**A table of densities for crystals that contain lutetium**

For 10 crystals that contain lutetium, the densities were calculated with PBE using VASP 6.6.1, and the results are given below. The mean atomic mass is taken from the formula, so it is not an output of the calculations.

| crystal | density (g/cm³) | mean atomic mass (u) |
|---|---|---|
| LuBeSi4 (P-3m1) | 5.2 | 49 |
| LuBeSi4 (P6/mmm) | 2.5 | 49 |
| LuScN2 (P4/mmm) | 8.7 | 62 |
| Rb3LuBe2 (P6/mmm) | 3.3 | 75 |
| LuAg3P4 (P-3m1) | 7.0 | 78 |
| LuPd2O2 (I4/mmm) | 9.0 | 84 |
| LuHfO2 (P4/mmm) | 12.7 | 96 |
| La4LuF3 (P6/mmm) | 5.8 | 98 |
| Lu2AsN (P4/mmm) | 9.8 | 110 |
| Lu5Ta3 (P4/mmm) | 12.5 | 177 |

The mean atomic mass and the density tend to rise together: a higher mean atomic mass usually goes with a higher density. The tendency does not hold for La4LuF3 and LuScN2. Although the mean atomic mass of La4LuF3 is higher (98 u against 62 u), its density is lower (5.8 g/cm³ against 8.7 g/cm³). The atoms of La4LuF3 take up more room than those of LuScN2, at 28.3 Å³ against 11.8 Å³. This is why La4LuF3 is the less dense of the two, even though its atoms are heavier. The 3 crystals that contain beryllium have a mean density of 3.7 g/cm³, while the others have one of 9.4 g/cm³.